### Crystals of space group Pmm2 that contain phosphorus: band gaps

The values in the following table, the band gaps of 10 crystals of space group Pmm2 that contain phosphorus, were obtained from TASK calculations in VASP 6.6.1. All structures had been relaxed with r2SCAN before the properties were calculated with a different method. The mean atomic mass in the table is not a result of the calculations but follows directly from the formula.

| crystal | mean atomic mass (u) | band gap (eV) |
|---|---|---|
| GaInAsP | 73 | 1.3 |
| GaIn5AsP5 | 73 | 1.5 |
| AlGa3As3P | 61 | 2.0 |
| GaIn5BiP5 | 84 | 0.2 |
| Al3InAsP3 | 45 | 2.3 |
| Al3GaAsP3 | 40 | 2.3 |
| AlGa3Bi3P | 112 | 0.0 |
| GaIn5SbP5 | 77 | 1.0 |
| GaBAsP | 47 | 0.7 |
| AlGa3Sb3P | 79 | 0.8 |

- The band gap falls step by step along GaIn5AsP5 1.5 eV, GaIn5SbP5 1.0 eV, GaIn5BiP5 0.2 eV, where one element is replaced by the next one down its group.
- The mean atomic mass and the band gap largely run against each other: a higher mean atomic mass usually comes with a smaller band gap.
- GaInAsP and GaBAsP provide a counterexample. The mean atomic mass of GaInAsP is higher (73 u against 47 u), but the band gap of GaInAsP is larger (1.3 eV against 0.7 eV).
- Among the crystals, 6 contain arsenic. Their band gap averages 1.7 eV, while that of the others averages 0.5 eV.